This table covers 10 crystals of space group Cmmm. For each crystal it gives shear modulus, transverse speed of sound and density. The values come from r2SCAN calculations run in the unnamed code.

| crystal | shear modulus (GPa) | transverse speed of sound (km/s) | density (g/cm³) |
|---|---|---|---|
| MnCd2Re5Ge4 | 83.46 | 2.68 | 11.6 |
| TaNbMo2 | 71.93 | 2.49 | 11.6 |
| ZrTa | 32.57 | 1.70 | 11.3 |
| AgMo3 | 60.07 | 2.42 | 10.3 |
| ThMoB4 | 193.04 | 4.62 | 9.0 |
| TiNbMo2 | 63.21 | 2.73 | 8.5 |
| Al6CoRh2Ru3 | 124.61 | 4.00 | 7.8 |
| W2MoO9 | 119.05 | 4.60 | 5.6 |
| SiGeO4 | 183.19 | 5.85 | 5.3 |
| LaSc3N4 | 115.83 | 4.73 | 5.2 |

In this table, a higher transverse speed of sound tends to go with a lower density. The tendency has exceptions. MnCd2Re5Ge4 and AgMo3 are an example of an exception. Although the transverse speed of sound of MnCd2Re5Ge4 is higher, at 2.68 km/s against 2.42 km/s, its density is higher, at 11.6 g/cm³ against 10.3 g/cm³. MnCd2Re5Ge4 and TiNbMo2 have nearly the same transverse speed of sound, 2.68 km/s and 2.73 km/s. Their density differs clearly, with 11.6 g/cm³ for MnCd2Re5Ge4 and 8.5 g/cm³ for TiNbMo2.